Table: elastic constant C13 and volume per atom of crystals of three elements

For 11 crystals of three elements, the table lists elastic constant C13 and volume per atom. These are calculated values, obtained with PBE in CP2K.

```
crystal   structure  C13 (GPa)  volume per atom (Å³)
Si4SnC5         R3m         48                11.635
Sn2TeSe        R-3m         31                30.621
Al3AsP2        P3m1         37                21.762
WSiC2          P3m1        119                11.697
CoNi2Sn6     I4/mmm         50                21.103
Al2AsP        P-4m2         54                22.200
Y6SnPb       P4/mmm         39                28.990
Ba3BiP     P6_3/mmc          6                43.462
YAgS2          R-3m         44                21.566
AlNiCu         I4mm        132                12.184
TiNiSi2      P4/mmm        106                12.892
```

Broadly, the higher the elastic constant C13, the smaller the volume per atom, though the rule is not strict. There are exceptions, such as TiNiSi2 compared with Si4SnC5. The elastic constant C13 is higher for TiNiSi2, at 106 GPa rather than 48 GPa, and yet the volume per atom is larger, at 12.892 Å³ rather than 11.635 Å³. The mean elastic constant C13 is 96 GPa for the 3 crystals that contain nickel and 47 GPa for all the others. The elastic constant C13 ranges from 6 GPa for Ba3BiP up to 132 GPa for AlNiCu.